**Table of crystals that contain lanthanum with band gap and effective electron mass**

Below are 8 crystals that contain lanthanum with their band gap and effective electron mass. All values are calculated: TPSS, run in VASP 6.6.1. I relaxed all crystal structures with r2SCAN before these calculations.

| crystal | structure | band gap (eV) | electron mass (mₑ) |
|---|---|---|---|
| LaMgInO4 | I4mm | 1.7 | 0.3 |
| LaMgAlO4 | I4mm | 2.6 | 0.3 |
| LaYMgO4 | I4mm | 2.8 | 0.5 |
| LaLuMgO4 | I4mm | 3.0 | 0.5 |
| LaAlO3 | cubic perovskite | 3.5 | 0.5 |
| La2LuAlO6 | C2/m | 3.9 | 1.0 |
| La3Al4BiO12 | Im-3m | 3.9 | 1.1 |
| LaYAl2O6 | Pmma | 4.0 | 0.7 |

The effective electron mass and the band gap tend to rise together in this table. Compare La3Al4BiO12 and LaYAl2O6. The effective electron mass of La3Al4BiO12 is larger (1.1 mₑ against 0.7 mₑ), but its band gap, 3.9 eV, is smaller than that of LaYAl2O6, 4.0 eV. Crystals that contain magnesium (4 of them) show a mean band gap of 2.5 eV. The others show 3.8 eV. The band gap ranges from 1.7 eV for LaMgInO4 to 4.0 eV for LaYAl2O6.